## Computed formation energy and mean nearest-neighbour distance for a set of crystals that contain gallium

Calculations with PET-MAD-S 1.6 in UPET give the formation energy and mean nearest-neighbour distance of the 11 crystals that contain gallium listed below. The mean atomic mass is not a calculated result. It follows directly from the formula.

```
crystal        structure  formation energy (eV/atom)  mean nearest-neighbour distance (Å)  mean atomic mass (u)
KGaHg2             F-43m                     -0.0103                                 3.24                   128
ZnGaCuSb2           Pmmm                      0.2206                                 2.68                    88
Ga2InBi2P           P3m1                     -0.0502                                 2.60                   117
AlGa6InSb6As2       Imm2                     -0.2435                                 2.59                    90
Al4Ga4SbAs7           Pm                     -0.4917                                 2.47                    65
Ga4SbAs2P           P3m1                     -0.3612                                 2.45                    73
Ga4SbP3            P-43m                     -0.3842                                 2.42                    62
V2GaP           P6_3/mmc                     -0.4440                                 2.37                    51
GaW4S8             F-43m                     -0.8231                                 2.33                    82
ScGaN2              Pmmn                     -1.1980                                 2.12                    36
GaIn3N4            P-43m                     -0.2230                                 2.04                    59
```

The mean nearest-neighbour distance ranges from 2.04 Å for GaIn3N4 to 3.24 Å for KGaHg2. In general, the mean atomic mass is higher where the mean nearest-neighbour distance is larger, though not in every case. Compare Al4Ga4SbAs7 with GaW4S8: a larger mean nearest-neighbour distance for Al4Ga4SbAs7 (2.47 Å against 2.33 Å) comes with a lower mean atomic mass (65 u against 82 u).